Crystals of space group I-4m2 that contain tin: minimum optical phonon frequency, Young's modulus and longitudinal speed of sound

Using SevenNet 0.13.0 with SevenNet-0, the minimum optical phonon frequency, Young's modulus and longitudinal speed of sound of 7 crystals of space group I-4m2 that contain tin were calculated, and they are listed in the following table.

| crystal | min. optical phonon at Γ (cm⁻¹) | Young's modulus (GPa) | longitudinal speed of sound (km/s) |
|---|---|---|---|
| Ge5SnPb4 | 23 | 25.3 | 2.87 |
| Si2Ge3Sn | 63 | 51.1 | 4.28 |
| Hf2SiSnO8 | 33 | 167.1 | 6.21 |
| HfSiGeSnO8 | 122 | 218.6 | 6.95 |
| SiGeSn2O8 | 115 | 204.3 | 7.16 |
| Zr2SiSnO8 | 67 | 162.3 | 7.22 |
| HfSi2SnO8 | 135 | 238.1 | 7.34 |

The minimum optical phonon frequency of HfSi2SnO8, 135 cm⁻¹, is the highest value in the table, and that of Ge5SnPb4, 23 cm⁻¹, is the lowest. Crystals with a higher Young's modulus mostly have a higher minimum optical phonon frequency as well. Hf2SiSnO8 and Si2Ge3Sn break the pattern. The Young's modulus is 167.1 GPa for Hf2SiSnO8 and 51.1 GPa for Si2Ge3Sn, yet the minimum optical phonon frequency of Hf2SiSnO8, 33 cm⁻¹, is lower than the 63 cm⁻¹ of Si2Ge3Sn. Whether all of these crystals can be made is not shown by the calculations, and some exist only on paper.